**Chlorine-doped crystals, calculated change in volume per atom, distance to the site's neighbours and substitution energy**

Below are 16 chlorine-doped crystals with their change in volume per atom, distance to the site's neighbours and substitution energy. Each value was computed in the unnamed plane-wave code at the r2SCAN+D3(BJ) level.

| crystal | crystal structure | defect | change in volume (%) | mean distance to neighbours (Å) | substitution energy (eV) |
|---|---|---|---|---|---|
| CsOs2O6 | Fd-3m | Cl-doped, cell of 36 atoms | 2.39 | 2.433 | 0.9 |
| MoSeS | P-6m2 | Cl-doped, cell of 24 atoms | -1.26 | 2.485 | 0.6 |
| TaMo3Se2S6 | Pm | Cl-doped, cell of 24 atoms | -0.01 | 2.497 | -0.5 |
| TiTaMo2S8 | Pmm2 | Cl-doped, cell of 48 atoms | 0.13 | 2.501 | -1.0 |
| TiPt3Se7S | Pm | Cl-doped, cell of 24 atoms | -0.47 | 2.544 | 0.5 |
| NbS2 | P6_3/mmc | Cl-doped, cell of 24 atoms | 0.61 | 2.584 | -0.9 |
| NbSe2 | P6_3/mmc | Cl-doped, cell of 24 atoms | -0.41 | 2.609 | -1.2 |
| Hf2SeS3 | P3m1 | Cl-doped, cell of 24 atoms | -0.38 | 2.656 | 0.1 |
| HfSe2 | CdI2 type | Cl-doped, cell of 27 atoms | -0.75 | 2.693 | -0.4 |
| Zr2Hf3Se7S3 | P3m1 | Cl-doped, cell of 45 atoms | -0.14 | 2.718 | 0.2 |
| ZrTe2 | CdI2 type | Cl-doped, cell of 27 atoms | -0.65 | 2.731 | -1.2 |
| HfSn2SeS5 | P3m1 | Cl-doped, cell of 36 atoms | 0.03 | 2.737 | -0.6 |
| TaSn2Se4S2 | P3m1 | Cl-doped, cell of 36 atoms | 1.26 | 2.801 | -0.8 |
| Zr3PtTe4S4 | Pm | Cl-doped, cell of 24 atoms | 0.21 | 2.894 | -0.4 |
| Bi4Se3 | R-3m | Cl-doped, cell of 28 atoms | 0.64 | 2.940 | -0.1 |
| BiSb3Te5Se | R3m | Cl-doped, cell of 40 atoms | 0.72 | 2.982 | -0.2 |

In this set, the distance to the site's neighbours does not follow the substitution energy. All defects are taken as neutral. Defect energies refer to exchange of atoms with the pure elements.